### Computed values for aluminium vacancies in crystals that contain cobalt: outward shift of the neighbours, maximum shift of a host atom and defect formation energy

The table summarizes MACE-MPA-0 results from MACE for the outward shift of the neighbours, maximum shift of a host atom and defect formation energy of 10 aluminium vacancies in crystals that contain cobalt.

| crystal | crystal structure | defect | mean outward shift of neighbours (Å) | max. shift of a host atom (Å) | defect formation energy (eV) |
|---|---|---|---|---|---|
| NbAlCo2 | P4/mmm | Al vacancy, cell of 31 atoms | 0.01 | 0.04 | 3.3 |
| AlFeCo2 | Heusler | Al vacancy, cell of 31 atoms | -0.06 | 0.06 | 3.2 |
| Al5Co4Pt | P4/mmm | Al vacancy (site 1 of 3), cell of 39 atoms | -0.04 | 0.06 | 3.2 |
| AlCo | C2/m | Al vacancy, cell of 35 atoms | -0.03 | 0.08 | 2.8 |
| Al6CoNi2Ru3 | P-3m1 | Al vacancy (next to 6 Al, 3 Co, 1 Ni and 4 Ru), cell of 35 atoms | -0.02 | 0.11 | 3.4 |
| Al7Co | P-6m2 | Al vacancy (site 1 of 4), cell of 31 atoms | -0.11 | 0.13 | 1.6 |
| Al2CoAg | P4/mmm | Al vacancy, cell of 31 atoms | 0.06 | 0.17 | 1.6 |
| Al10Co3PtRh | Pm | Al vacancy (site 6 of 10), cell of 29 atoms | -0.07 | 0.36 | 1.9 |
| Ti2Al3Co | Pmm2 | Al vacancy (site 5 of 6), cell of 47 atoms | -0.09 | 0.47 | 2.5 |
| Ti3Al5Co4 | Pm | Al vacancy (site 2 of 5), cell of 23 atoms | -0.02 | 0.51 | 1.8 |

Of all entries, the Al vacancy in Ti3Al5Co4 shows the largest maximum shift of a host atom, 0.51 Å, and the Al vacancy in NbAlCo2 the smallest, 0.04 Å. There is a general trend for the maximum shift of a host atom to be smaller where the defect formation energy is higher. The Al vacancy in Ti2Al3Co does not fit this tendency: its defect formation energy is higher than that of the Al vacancy in Al7Co (2.5 eV against 1.6 eV), yet its maximum shift of a host atom is larger (0.47 Å against 0.13 Å). The defects are neutral, and their energies refer to atoms exchanged with the pure elements.